# Films that contain indium: calculated mean nearest-neighbour distance and surface energy

The table that follows reports the mean nearest-neighbour distance and surface energy of 16 films that contain indium, each calculated with PET-MAD-S 1.6 in UPET 0.3.1.

```
crystal,crystal structure,film,mean nearest-neighbour distance (Å),surface energy (J/m²)
In2S3(0001),R-3c,6.0 Å,2.452,0.3
AlGa2In2Sb5(11-20),R3m,4.5 Å,2.669,0.4
In5Sb4As(100),I-4m2,7.0 Å,2.766,0.5
GaIn3Sb2As2(010),Cm,11.0 Å,2.591,0.5
In2AsP(11-20),R3m,8.5 Å,2.554,0.6
Ga2In2As3P(11-20),R3m,6.1 Å,2.463,0.6
AlIn4As5(11-20),R3m,6.4 Å,2.571,0.7
Al2GaInP4(010),Cm,4.0 Å,2.318,0.7
In3SbP2(010),Imm2,19.3 Å,2.591,0.7
AlInAsP(11-20),R3m,6.2 Å,2.427,0.7
AlGaInP3(010),Cm,8.0 Å,2.369,0.8
La2InNi2(100),P4/mbm,11.3 Å,2.684,1.0
InCuF4(100),C2/m,3.4 Å,1.989,1.1
InGaZnO4(11-20),R3m,4.9 Å,1.934,1.4
Al2InN3(11-20),P3m1,4.9 Å,1.864,1.9
Ti2InC(11-20),P6_3/mmc,7.8 Å,2.282,2.3
```

There is a broad tendency for the surface energy to be lower in crystals whose mean nearest-neighbour distance is larger. The trend does not hold for La2InNi2(100) and In2S3(0001). Although the mean nearest-neighbour distance of La2InNi2(100), 2.684 Å, is larger than that of In2S3(0001), 2.452 Å, its surface energy is higher, at 1.0 J/m² against 0.3 J/m². Al2GaInP4(010) and Ti2InC(11-20) have nearly the same mean nearest-neighbour distance (2.318 Å and 2.282 Å), but their surface energy differs clearly, at 0.7 J/m² and 2.3 J/m².